# Computed gap between filled and empty levels and change in volume per atom for selenium-doped crystals

We calculated the gap between filled and empty levels and change in volume per atom of 14 selenium-doped crystals using r2SCAN+rVV10 as implemented in the unnamed plane-wave code. The table below collects the values.

```
crystal,crystal structure,defect,gap between filled and empty levels (eV),change in volume (%)
SiC,P6_3mc,"Se-doped, cell of 48 atoms",0.000,1.467
TlI,Cmcm,"Se-doped, cell of 24 atoms",0.000,-2.658
PbI2,P3m1,"Se-doped, cell of 36 atoms",0.023,-1.661
HgTe,zinc blende,"Se-doped, cell of 32 atoms",0.399,-1.050
SnSb2Te4,R-3m,"Se-doped, cell of 28 atoms",0.413,-1.013
LiCl,Immm,"Se-doped, +1.5% biaxial strain in the (110) plane, cell of 54 atoms",0.709,0.003
Mg2C,antifluorite,"Se-doped, cell of 48 atoms",0.832,2.424
WS2,P6_3/mmc,"Se-doped, cell of 24 atoms",1.111,0.951
GeS,Pnma,"Se-doped, cell of 32 atoms",1.260,0.847
SiS2,CdI2 type,"Se-doped, cell of 54 atoms",1.571,0.558
Ge3N4,P6_3/m,"Se-doped, cell of 42 atoms",1.618,0.612
LiNbO2,P6_3/mmc,"Se-doped, cell of 32 atoms",1.717,5.946
PbTiO3,P4mm,"Se-doped, cell of 40 atoms",2.388,3.633
SrBi2O4,C2/m,"Se-doped, cell of 28 atoms",2.783,10.511
```

The largest change in volume per atom belonged to Se-doped SrBi2O4 (10.511 %), the smallest to Se-doped TlI (-2.658 %). Broadly, the crystals with the larger gaps between filled and empty levels were also those with the larger changes in volume per atom. A counterexample came from Se-doped LiCl and Se-doped SiC: with 0.709 eV the gap between filled and empty levels of Se-doped LiCl was larger than the 0.000 eV of Se-doped SiC, but its change in volume per atom of 0.003 % was smaller than 1.467 %. The expected order also failed to hold for Se-doped Ge3N4 and Se-doped Mg2C. It was Se-doped Ge3N4 that had the larger gap between filled and empty levels, 1.618 eV against 0.832 eV, but the change in volume per atom of Se-doped Ge3N4 was smaller, 0.612 % against 2.424 % for Se-doped Mg2C.